**Band gap, electron affinity and ionisation energy of films with (11-20) faces**

This section treats 6 films with (11-20) faces. The table gives their band gap, electron affinity and ionisation energy, each computed with WC in GPAW. A relaxation with LDA precedes these calculations and fixes the crystal structures.

```
crystal          crystal structure             film  band gap (eV)  electron affinity (eV)  ionisation energy (eV)
AlInAsP(11-20)                 R3m            6.1 Å            0.5                     4.8                   5.271
B3SbAsP(11-20)                P3m1            6.8 Å            0.3                     4.6                   4.976
ZnSiAsP(11-20)                 R3m            3.8 Å            1.4                     4.2                   5.620
Zn2AsBr(11-20)                 R3m            6.1 Å            1.5                     3.9                   5.376
Si2Ge3Sn(11-20)               P3m1  8.0 Å, H-capped            1.2                     3.2                   4.399
Zn2TeSe(11-20)                P3m1            4.1 Å            2.8                     2.9                   5.756
```

Zn2TeSe(11-20) shows the largest band gap in the table (2.8 eV), while B3SbAsP(11-20) shows the smallest (0.3 eV). The table shows a general tendency for the ionisation energy to rise as the band gap rises. One exception concerns Zn2AsBr(11-20) and ZnSiAsP(11-20): Zn2AsBr(11-20) has the larger band gap, 1.5 eV compared with 1.4 eV, but its ionisation energy, 5.376 eV, is lower than the 5.620 eV of ZnSiAsP(11-20). The 3 crystals that contain zinc have a mean band gap of 1.9 eV, the others one of 0.7 eV.